### Calculated maximum atomic spin moment and density of states near the Fermi level for crystals that contain aluminium

Below you'll find 14 crystals that contain aluminium with their maximum atomic spin moment and density of states near the Fermi level. These are calculated values. The method was SCAN, run in VASP 6.6.1. The crystal structures had been relaxed beforehand with PBE, a different method from the one used here.

| crystal | max. spin moment of an atom (μB) | DOS within 0.2 eV of the Fermi level (states/eV per atom) |
|---|---|---|
| AlCo2Cu2 (I4/mmm) | 1.5 | 0.3 |
| Al2CoCu (P4/mmm) | 0.7 | 0.3 |
| Al2CoPt (P4/mmm) | 1.0 | 0.3 |
| LaTiAl2O6 (P-3m1) | 0.9 | 0.3 |
| Al2CoNi (P4/mmm) | 0.8 | 0.4 |
| AlInCo4Ru2 (R-3m) | 1.7 | 0.4 |
| MnAl2W (P4/mmm) | 3.3 | 0.4 |
| AlCo2Ag (P-6m2) | 1.6 | 0.5 |
| AlCoAgPt (P4mm) | 1.6 | 0.5 |
| AlFe3Mo3Ge (Pm) | 2.6 | 0.5 |
| Mn6AlSn (P-6m2) | 3.2 | 0.7 |
| TiAl2Co (R-3m) | 1.6 | 0.7 |
| MnAl2Fe (P4/mmm) | 3.0 | 0.7 |
| Sm2TiAlO6 (P4/mmm) | 5.3 | 0.9 |

The maximum atomic spin moment ranges from 0.7 μB for Al2CoCu to 5.3 μB for Sm2TiAlO6. Crystals with a higher density of states near the Fermi level mostly have a larger maximum atomic spin moment as well. It is a tendency, not a strict rule. TiAl2Co and MnAl2W go against this. TiAl2Co has the higher density of states near the Fermi level, 0.7 states/eV per atom against 0.4 states/eV per atom. Yet its maximum atomic spin moment is smaller, 1.6 μB against 3.3 μB. Al2CoNi and AlCo2Cu2 form a further exception. Al2CoNi has 0.4 states/eV per atom for its density of states near the Fermi level and AlCo2Cu2 has 0.3 states/eV per atom, so the density of states near the Fermi level of Al2CoNi is higher. Even so, Al2CoNi has a maximum atomic spin moment of 0.8 μB, which is smaller than the 1.5 μB of AlCo2Cu2. For the 8 crystals that contain cobalt, I get a mean maximum atomic spin moment of 1.3 μB. The remaining ones give 3.0 μB.